Table of maximum zone-centre phonon frequency without LO shift, volume per atom and elastic constant C44 for crystals of space group R-3m that contain oxygen

The following table holds calculated maximum zone-centre phonon frequency without LO shift, volume per atom and elastic constant C44 for 6 crystals of space group R-3m that contain oxygen. We run all calculations with PET-OMat-S in UPET.

```
crystal     max. phonon at Γ, no LO shift (cm⁻¹)  volume per atom (Å³)  C44 (GPa)
MgCoO2                                     542.4                  9.68      95.54
Co2Ni3O5                                   535.7                  9.61      85.06
Mg3Zn2O5                                   638.5                  9.87      65.41
BaMnO2                                     415.3                 16.08      37.66
Na2MgMn3O8                                 638.7                 11.40      34.92
PtSnO2                                     477.3                 15.13      17.02
```

The table shows a tendency for elastic constant C44 to fall where volume per atom rises. One departure is seen for MgCoO2, whose volume per atom of 9.68 Å³ is larger than the 9.61 Å³ of Co2Ni3O5, while its elastic constant C44 of 95.54 GPa is higher than the 85.06 GPa of Co2Ni3O5. For elastic constant C44, the values run between 17.02 GPa for PtSnO2 and 95.54 GPa for MgCoO2.